**Calculated ionisation energy and band gap of films that contain tellurium**

Each row holds one of 11 films that contain tellurium. The columns give the ionisation energy and band gap, calculated with PBE in SIESTA.

```
crystal           crystal structure    film  ionisation energy (eV)  band gap (eV)
PbTe(110)                 rock salt  18.6 Å                     4.7            0.9
Sn4PbTe4Se(110)                I4mm   9.6 Å                     4.4            0.5
InCuTe2(010)                   C2/m   4.1 Å                     5.2            1.7
MgZnTe2(11-20)                 P3m1   4.5 Å                     5.7            3.1
BaTe(110)                 rock salt  19.7 Å                     3.7            1.9
Cd4HgTe5(100)                  Imm2   4.7 Å                     5.3            2.0
Pb3Te2S(10-10)                P-3m1  15.6 Å                     4.4            0.6
Ga2Te5(100)                    I4/m   7.9 Å                     5.1            1.2
MgSnTeC(11-20)                  R3m   7.8 Å                     4.3            0.2
Ge4SnTe4S(11-20)                R3m   4.2 Å                     4.6            0.8
MgTe(10-10)                wurtzite   7.9 Å                     5.8            2.5
```

As a rule, a larger band gap comes with a higher ionisation energy. The trend is clear but not strict. BaTe(110) and Ge4SnTe4S(11-20) go against this tendency. BaTe(110) has the larger band gap of the two (1.9 eV against 0.8 eV). Yet its ionisation energy is lower (3.7 eV against 4.6 eV). Split the table by whether the crystals contain magnesium. The 3 that do have a mean ionisation energy of 5.3 eV. The others average 4.7 eV. The largest value of the ionisation energy is 5.8 eV, for MgTe(10-10). The smallest is 3.7 eV, for BaTe(110).